Here we look at 11 crystals of three elements. For each one, the table gives the elastic constant C11, Poisson's ratio and bulk modulus, calculated with PET-OMat-S using UPET.

| crystal | structure | C11 (GPa) | Poisson's ratio | bulk modulus (GPa) |
|---|---|---|---|---|
| NiCuTe2 | P-3m1 | 120.57 | 0.380 | 83.76 |
| Al5Co3Ir2 | P-6m2 | 246.24 | 0.352 | 116.54 |
| W3MoO12 | R-3 | 281.87 | 0.207 | 169.06 |
| TiNbAl6 | P4/mmm | 198.76 | 0.191 | 111.28 |
| ZnAl3Pd12 | P4/mmm | 171.63 | 0.389 | 155.33 |
| CsRb2Ga9 | I-4m2 | 60.60 | 0.217 | 28.84 |
| ZrHfPd6 | P4/mmm | 243.22 | 0.306 | 169.69 |
| Cd2HgS3 | P3m1 | 81.42 | 0.347 | 51.90 |
| Fe2CoPd | P-6m2 | 165.26 | 0.382 | 129.93 |
| Zn3Te2S | P3m1 | 84.68 | 0.287 | 48.09 |
| NaInS2 | I-42d | 49.67 | 0.356 | 30.99 |

The bulk modulus spans a range from 28.84 GPa for CsRb2Ga9 up to 169.69 GPa for ZrHfPd6. These are the lowest and highest values in the table. There is a tendency in the table: where the elastic constant C11 is higher, the bulk modulus is usually higher as well. It is a tendency, not a strict law, so some crystals may not follow it. One exception is given by Al5Co3Ir2 and ZnAl3Pd12, with values of elastic constant C11 of 246.24 GPa and 171.63 GPa and values of bulk modulus of 116.54 GPa and 155.33 GPa. Here the crystal with the higher elastic constant C11, Al5Co3Ir2, has the lower bulk modulus. On average, the bulk modulus is 43.66 GPa for the 3 crystals that contain sulfur and 120.55 GPa for all the others.